Table: volume per atom and band gap for crystals of space group Fmm2 that contain selenium

The table lists volume per atom and band gap for 6 crystals of space group Fmm2 that contain selenium, calculated with PBEsol in Quantum ESPRESSO 7.5.

| crystal | volume per atom (Å³) | band gap (eV) |
|---|---|---|
| CuAg2SbSe4 | 25.0 | 0.0 |
| In4Te2SeS | 28.3 | 0.0 |
| Pb4TeSeS2 | 28.8 | 0.2 |
| VTl3Se2S2 | 26.8 | 1.3 |
| Mg2Cd2Te3Se | 32.0 | 1.3 |
| Na4Mg2SeS3 | 25.4 | 2.5 |

Of all entries, Mg2Cd2Te3Se has the largest volume per atom, 32.0 Å³, and CuAg2SbSe4 the smallest, 25.0 Å³. The band gap and the volume per atom show no clear relation here. Splitting the table gives a mean volume per atom of 29.7 Å³ for the 3 crystals that contain tellurium and 25.7 Å³ for the rest. Calculations like these leave open whether each crystal can actually be made. Some are purely hypothetical.